Table of c-axis product of resistivity and mean free path and elastic constant C13 for crystals that contain hafnium

For 18 crystals that contain hafnium I have put together the c-axis product of resistivity and mean free path and elastic constant C13 below. None of these numbers are measured. They come from PBEsol calculations run in the unnamed plane-wave code.

| crystal | structure | c-axis product of resistivity and mean free path (×10⁻¹⁶ Ω m²) | C13 (GPa) |
|---|---|---|---|
| Hf2VCN2 | P3m1 | 19.0 | 176 |
| Hf2TiC2N | P3m1 | 19.7 | 133 |
| Zr2Hf2C | P4/mmm | 10.9 | 98 |
| HfWN | P3m1 | 12.5 | 186 |
| LiHf2 | I4/mmm | 17.4 | 41 |
| Hf2TiC2N | P-3m1 | 25.3 | 131 |
| Hf3C2N | I4/mmm | 13.9 | 108 |
| HfTaVN3 | P-6 | 13.3 | 125 |
| HfMoCO | P3m1 | 87.3 | 143 |
| HfTiAsC | P4/mmm | 10.0 | 50 |
| HfTaNbRu3 | P4mm | 8.5 | 202 |
| Hf2NbCN2 | P-3m1 | 13.2 | 191 |
| HfNbGe2 | P4/mmm | 11.0 | 40 |
| HfAlCoRh | P4mm | 30.2 | 148 |
| HfTi2N3 | I4/mmm | 19.8 | 114 |
| Hf2PC | P-3m1 | 17.7 | 121 |
| Hf2TaC3 | P-3m1 | 13.3 | 153 |
| HfW2C3 | P-3m1 | 9.2 | 251 |

The c-axis product of resistivity and mean free path ranges from 8.5 ×10⁻¹⁶ Ω m² for HfTaNbRu3 up to 87.3 ×10⁻¹⁶ Ω m² for HfMoCO. If you sort the crystals by c-axis product of resistivity and mean free path, the elastic constant C13 jumps around without any clear trend.